### Band gaps across crystals that contain selenium, calculated values

I ran PBEsol0 calculations in VASP for 6 crystals that contain selenium and collected their band gaps in the table below. The geometries come from an earlier relaxation with HSE06. Unlike the calculated columns, the mean atomic mass needs nothing beyond the formula.

```
crystal     structure  band gap (eV)  mean atomic mass (u)
Pb2SeS           R-3m           1.33                 131.4
Pb8Te3SeS4         Pm           1.36                 140.5
Pb4TeSeS2        P2/m           1.17                 137.4
Pb8TeSe3S4         Pm           1.28                 134.4
GeSe2        P4_12_12           2.69                  76.9
ZnHg2PbSe4        R3m           1.42                 123.7
```

Of all entries, GeSe2 shows the largest band gap (2.69 eV), while Pb4TeSeS2 shows the smallest band gap (1.17 eV). I see a tendency for the mean atomic mass to run against the band gap: where the band gap is larger, the mean atomic mass is mostly lower. Not every crystal fits. Compared with Pb8TeSe3S4, Pb8Te3SeS4 has a larger band gap (1.36 eV versus 1.28 eV) but a higher mean atomic mass (140.5 u versus 134.4 u). Some of these crystals exist only on paper, and calculations like these do not show which of them can be made.